Calculated mean nearest-neighbour distance and density for crystals of four elements

We take 15 crystals of four elements and compare their mean nearest-neighbour distance and density, calculated with MACE-MPA-0 using MACE. The mean atomic mass is not a calculated result. It follows directly from the formula.

| crystal | structure | mean nearest-neighbour distance (Å) | mean atomic mass (u) | density (g/cm³) |
|---|---|---|---|---|
| Al5Ga5C6N2 | P3m1 | 1.9674 | 32.4 | 4.507 |
| LaLu2YB16 | Pm | 1.9007 | 37.5 | 6.102 |
| Zr2NbVO8 | I-4 | 1.9964 | 37.9 | 5.538 |
| Sc2AlBiO6 | R-3 | 2.0207 | 42.2 | 5.540 |
| ScMn2CuS4 | P4/mmm | 2.3448 | 43.3 | 4.383 |
| HfSi3Ge2C2 | Cm | 2.0594 | 54.0 | 6.005 |
| V2Mo2Si5Ge3 | Amm2 | 2.5876 | 54.3 | 6.551 |
| Cd2Co3Ni3C2 | Pmmm | 2.0734 | 60.2 | 8.769 |
| Hf2TiNb3N6 | P3m1 | 2.1941 | 64.0 | 9.669 |
| Ba2NbPbO6 | P4/mmm | 2.2683 | 67.1 | 6.883 |
| Mg2Zn2Te3Se | Fmm2 | 2.6118 | 80.1 | 4.388 |
| Cd3HgSeS3 | P3m1 | 2.5981 | 89.1 | 5.389 |
| YPbPSe | P4/mmm | 2.9646 | 101.5 | 6.426 |
| CdHgTeS | P-4m2 | 2.6854 | 118.2 | 6.218 |
| InNiAuSn | P3m1 | 2.6565 | 122.3 | 9.976 |

As the mean nearest-neighbour distance goes up, the mean atomic mass mostly goes up with it. Take ScMn2CuS4 and Cd2Co3Ni3C2: the mean nearest-neighbour distance is larger for ScMn2CuS4 (2.3448 Å against 2.0734 Å), but the mean atomic mass is lower (43.3 u against 60.2 u). The same thing happens with V2Mo2Si5Ge3 and Hf2TiNb3N6. V2Mo2Si5Ge3 has the larger mean nearest-neighbour distance of the two, 2.5876 Å compared with 2.1941 Å, and still its mean atomic mass of 54.3 u is lower than that of Hf2TiNb3N6, which is 64.0 u. The mean nearest-neighbour distance spans from LaLu2YB16, at 1.9007 Å, to YPbPSe, at 2.9646 Å.